Bulk modulus and volume per atom of crystals that contain niobium

For 12 crystals that contain niobium, the bulk modulus and volume per atom were calculated at the PET-OMAD-S level using UPET 0.3.1. The results are collected in the following table. The mean atomic mass column is derived from the formula of each crystal, not calculated.

| crystal | structure | bulk modulus (GPa) | mean atomic mass (u) | volume per atom (Å³) |
|---|---|---|---|---|
| Ta2NbW2C5 | C2/m | 314.4 | 88 | 10.7 |
| Ta3NbV2N6 | P3 | 296.0 | 68 | 10.6 |
| Nb3CN2 | C2/m | 287.6 | 53 | 10.7 |
| HfTa2Nb2C5 | Imm2 | 278.6 | 79 | 11.2 |
| NbAuN2 | R-3m | 204.8 | 79 | 13.0 |
| Nb2BAs | P6_3/mmc | 180.9 | 68 | 14.6 |
| Hf4Ta5NbSi6 | P3 | 169.8 | 118 | 16.6 |
| Ta3Nb | Fm-3m | 168.6 | 159 | 17.6 |
| NbV3Fe4Sb4 | P-43m | 159.9 | 80 | 16.0 |
| NbGaC2 | P3m1 | 155.0 | 47 | 13.4 |
| KNbO3 | R3m | 123.2 | 36 | 12.9 |
| NaNbSe2 | P6_3/mmc | 65.3 | 68 | 20.0 |

- The bulk modulus is highest for Ta2NbW2C5 and lowest for NaNbSe2, at 314.4 GPa and 65.3 GPa respectively.
- A larger volume per atom mostly goes with a lower bulk modulus in this table.
- The trend does not hold for every pair. Hf4Ta5NbSi6 has the larger volume per atom (16.6 Å³ against 12.9 Å³), yet its bulk modulus is higher than that of KNbO3 (169.8 GPa against 123.2 GPa).